Listed below are 13 crystals of four elements together with their formation energy and minimum optical phonon frequency. These values were obtained from calculations with MACE-MPA-0 performed in MACE. The mean atomic mass required no calculation of the crystal and was obtained from the formula alone.

| crystal | structure | formation energy (eV/atom) | min. optical phonon at Γ (cm⁻¹) | mean atomic mass (u) |
|---|---|---|---|---|
| ZrHf2NbO8 | Amm2 | −3.3418 | 64.8 | 56 |
| Ba2LaTaO6 | R-3 | −3.2531 | 26.9 | 69 |
| Ba2LaTi3O8 | P4/mmm | −3.1625 | 72.7 | 49 |
| ScAl2GaO6 | I-42m | −2.6833 | −317.8 | 26 |
| Zr2InAgO6 | I-42m | −2.3662 | −173.1 | 50 |
| ScTi2AlO6 | P4/mmm | −2.2542 | −394.5 | 26 |
| GaInSiO4 | C2/m | −1.8963 | −175.8 | 40 |
| Al2CdSnO6 | P-6m2 | −1.7386 | −272.0 | 38 |
| TaSn2BiO6 | Fm-3m | −1.7103 | −221.4 | 72 |
| ZrGe3Sn2O9 | Cmmm | −1.5905 | −254.8 | 46 |
| Sr2TaAlSe6 | C2/m | −1.1511 | −29.6 | 86 |
| GaCuTeSe | Cc | −0.3949 | 61.0 | 85 |
| CoAuSi2As2 | R3m | 0.0319 | −49.1 | 77 |

A tendency was apparent for the minimum optical phonon frequency to be higher in crystals whose mean atomic mass was higher. This did not hold for CoAuSi2As2 and Ba2LaTi3O8. The mean atomic mass of CoAuSi2As2, 77 u, exceeded that of Ba2LaTi3O8, 49 u, but the minimum optical phonon frequency of CoAuSi2As2 was lower, at −49.1 cm⁻¹ against 72.7 cm⁻¹. A mean minimum optical phonon frequency of −253.5 cm⁻¹ was found for the 4 crystals that contain aluminium, and one of −72.1 cm⁻¹ for the rest. The highest minimum optical phonon frequency in the table was found for Ba2LaTi3O8 (72.7 cm⁻¹), the lowest for ScTi2AlO6 (−394.5 cm⁻¹). In the table of phonon frequencies, negative values denoted imaginary frequencies, which indicated that the structure was not stable in the form considered. Calculations of this kind did not establish whether all of these crystals could be made, and some of them existed only on paper.